Crystals that contain sulfur, calculated static permittivity, band gap and mean nearest-neighbour distance

The following table contains calculated values of the static permittivity, band gap and mean nearest-neighbour distance for 10 crystals that contain sulfur. The calculations were carried out in the unnamed code with r2SCAN+D3(BJ)-ATM.

| crystal | structure | static relative permittivity | band gap (eV) | mean nearest-neighbour distance (Å) |
|---|---|---|---|---|
| WMoS4 | P-6m2 | 11.16 | 0.99 | 2.404 |
| HfS2 | P2_1/c | 20.06 | 1.20 | 2.532 |
| GeSn3S8 | I-42m | 9.59 | 1.35 | 2.338 |
| Ge3SnS8 | I-42m | 8.83 | 1.37 | 2.251 |
| HfS2 | CdI2 type | 25.23 | 1.39 | 2.542 |
| SnS2 | P4_2/nmc | 9.95 | 1.41 | 2.415 |
| GeS2 | P4_2/nmc | 8.38 | 1.54 | 2.236 |
| CdS | wurtzite | 8.76 | 1.66 | 2.534 |
| Zn3CdS4 | P-43m | 8.65 | 2.34 | 2.360 |
| MgS | wurtzite | 6.25 | 4.21 | 2.440 |

The lowest static permittivity is obtained for MgS, with 6.25, and the highest for HfS2 (CdI2 type), with 25.23. A larger band gap tends to go with a lower static permittivity in this table. An exception is found in HfS2 (CdI2 type) and WMoS4: HfS2 (CdI2 type) has the larger band gap of the two (1.39 eV against 0.99 eV), yet its static permittivity is higher than that of WMoS4 (25.23 against 11.16).